**Films with (010) faces compared by minimum direct gap and ionisation energy**

The table below lists the minimum direct gap and ionisation energy of 8 films with (010) faces, as calculated with vdW-DF2 in SIESTA. The geometries were not optimised in this step, having previously been relaxed with PBEsol.

```
crystal	crystal structure	film	minimum direct gap (eV)	ionisation energy (eV)
NaLiY2Se4(010)	C2/m	10.1 Å	1.41	4.63
Pb2O3(010)	Cmcm	22.2 Å	1.16	5.34
PdSeS(010)	P2_1/c	5.7 Å	0.78	5.49
GaInN2(010)	Cm	5.0 Å	0.56	5.54
Ge3Sn(010)	P2_1/m	4.1 Å, H-capped	2.74	5.62
KIO3(010)	P2_1/m	6.4 Å	3.94	6.66
YTaO4(010)	P2/c	5.4 Å	4.67	7.82
CaCdS2O8(010)	Amm2	6.9 Å	3.86	7.83
```

The minimum direct gap and the ionisation energy rise together in most cases, though not in every pair of crystals. NaLiY2Se4(010) departs from this trend. Its minimum direct gap is larger than that of GaInN2(010) (1.41 eV against 0.56 eV), yet its ionisation energy is lower (4.63 eV against 5.54 eV). Separating out the 4 crystals that contain oxygen gives a mean ionisation energy of 6.91 eV for this group and 5.32 eV for the others. The ionisation energy ranges from 4.63 eV for NaLiY2Se4(010) to 7.83 eV for CaCdS2O8(010).